The table lists 17 point defects in crystals that contain zinc. For each, the change in volume per atom and distance to the site's neighbours come from PBEsol calculations run in VASP.

```
crystal     crystal structure                      defect  change in volume (%)  mean distance to neighbours (Å)
Zn7HgTe8                   Pm                     14.3% B                  -3.8                           2.3984
Zn2TeSe                 P-4m2   P-doped, cell of 32 atoms                  -2.5                           2.2959
ZnHg4Se5                  R3m                      25% Ga                  -1.8                           2.5342
ZnCdSe2                  P3m1   P-doped, cell of 36 atoms                  -0.9                           2.4252
ZnCdO2                   P3m1  Al-doped, cell of 36 atoms                  -0.5                           1.8185
ZnCo2S4                spinel  Li-doped, cell of 28 atoms                   0.1                           2.3354
Zn3Al2S6                   R3                     4.17% P                   0.2                           2.3199
ScZnAlO4                  R3m  Ga-doped, cell of 28 atoms                   0.9                           1.9041
Zn8SeS7                  P3m1                    4.76% Cl                   1.6                           2.5296
Zn5Te2Se2S               Imm2                      10% Ga                   1.9                           2.5276
ZnCd5Se6                   R3  Bi-doped, cell of 24 atoms                   2.2                           2.9011
Mg3ZnO4                    Cm                     6.25% F                   2.2                           2.1998
MgZnSe2                P6_3mc                      25% Sb                   2.7                           2.8923
Zn3Se2S                  P3m1  Cl-doped, cell of 24 atoms                   3.0                           2.5623
MgZnO2                   P3m1  Bi-doped, cell of 32 atoms                   4.9                           2.2212
Mg6ZnCrO8              P4/mmm   P-doped, cell of 32 atoms                   5.8                           2.2860
Mg7ZnO8                  Cmmm                    14.3% Au                   6.1                           2.2647
```

I see no clear link between the change in volume per atom and the distance to the site's neighbours here.